### Calculated outward shift of the neighbours and defect formation energy for silicon vacancies

Calculations with PBE in VASP supplied the outward shift of the neighbours and defect formation energy for the 8 silicon vacancies listed here.

| crystal | crystal structure | defect | mean outward shift of neighbours (Å) | defect formation energy (eV) |
|---|---|---|---|---|
| Ru5Si3 | Pbam | Si vacancy (13-fold site), cell of 31 atoms | -0.028 | 3.52 |
| PdPt2IrSi4 | Pm | Si vacancy (site 3 of 4), +2% biaxial strain in the (001) plane, cell of 31 atoms | 0.004 | 2.17 |
| ScTaSi2O8 | I-4m2 | Si vacancy (site 1 of 2), cell of 35 atoms | -0.281 | 11.53 |
| Li2CdSiGe2 | R3m | Si vacancy, cell of 23 atoms | -0.514 | 0.27 |
| Zr2HfTiSi8 | Cm | Si vacancy (site 2 of 6), cell of 23 atoms | -0.062 | 1.09 |
| SiO2 | P6_322 | Si vacancy, cell of 35 atoms | -0.004 | 7.73 |
| Pd6Si2Ge | P3 | Si vacancy (site 1 of 2), cell of 26 atoms | 0.063 | 2.62 |
| HfPtSi | Pnma | Si vacancy, cell of 23 atoms | -0.071 | 2.65 |

Knowing the defect formation energy of one of these crystals says little about its outward shift of the neighbours. The outward shift of the neighbours ranges from -0.514 Å for the Si vacancy in Li2CdSiGe2 to 0.063 Å for the Si vacancy in Pd6Si2Ge. Only neutral defects are treated, and the energies assume that atoms are exchanged with the pure elements.